## The change in volume per atom and distance to the site's neighbours of point defects in crystals that contain oxygen

Calculations with SevenNet-0 in SevenNet give the change in volume per atom and distance to the site's neighbours of 9 point defects in crystals that contain oxygen, collected in the table.

```
crystal	crystal structure	defect	change in volume (%)	mean distance to neighbours (Å)
AlGa2InO6	R3	Si-doped, cell of 40 atoms	-1.0	1.84
LaYAl2O6	Imm2	Si-doped, cell of 40 atoms	-0.5	1.82
TaNbAl2O8	Cm	Ge-doped, cell of 36 atoms	0.4	1.93
LaTa3O9	C2/m	N-doped, cell of 26 atoms	0.8	1.90
CaCdC2O6	R-3	Si-doped, cell of 40 atoms	1.7	1.58
Nb2O5	Pbam	Cl-doped, cell of 28 atoms	2.1	2.33
SrAu2O4	I4_1/a	Rb-doped, cell of 28 atoms	3.0	2.87
AlCuO2	R-3m	Au-doped, cell of 28 atoms	5.4	2.17
MgZn3CdO5	R3m	20% P	9.5	2.39
```

The change in volume per atom spans from -1.0 % for Si-doped AlGa2InO6 to 9.5 % for MgZn3CdO5 with 20% P. In most cases, the distance to the site's neighbours is larger where the change in volume per atom is larger. Compared with Si-doped AlGa2InO6, Si-doped CaCdC2O6 has a larger change in volume per atom, 1.7 % against -1.0 %, and nevertheless a smaller distance to the site's neighbours, 1.58 Å against 1.84 Å.